## Longitudinal speed of sound, transverse speed of sound, bulk modulus and Poisson's ratio of crystals of three elements

The table below lists the longitudinal speed of sound, transverse speed of sound, bulk modulus and Poisson's ratio of 10 crystals of three elements, all calculated with PBEsol in VASP.

```
crystal	structure	longitudinal speed of sound (km/s)	transverse speed of sound (km/s)	bulk modulus (GPa)	Poisson's ratio
SrHF	P4/nmm	5.02	2.86	52.61	0.26
Si3SnC2	P321	7.74	4.61	136.96	0.23
CsLiS	P6_3/mmc	3.75	2.22	26.53	0.23
Hg4TeS3	P-4m2	3.05	1.30	54.42	0.39
Ca3GeO	Pm-3m	6.29	3.96	63.18	0.17
Ba2Ag2O3	C2/m	3.56	1.73	50.34	0.34
NiPdSi2	Pmn2_1	6.22	3.17	176.14	0.33
InCu4Ag	F-43m	4.44	2.12	130.25	0.35
GePbO4	Cmmm	5.50	2.54	175.57	0.36
Cu3PSe4	P-43m	4.36	2.07	73.38	0.35
```

The lowest longitudinal speed of sound is found for Hg4TeS3 (3.05 km/s), the highest longitudinal speed of sound for Si3SnC2 (7.74 km/s). In most cases, a higher transverse speed of sound goes together with a higher longitudinal speed of sound. An exception is SrHF: its transverse speed of sound (2.86 km/s) is higher than that of GePbO4 (2.54 km/s), yet its longitudinal speed of sound, 5.02 km/s, is lower than that of GePbO4 (5.50 km/s).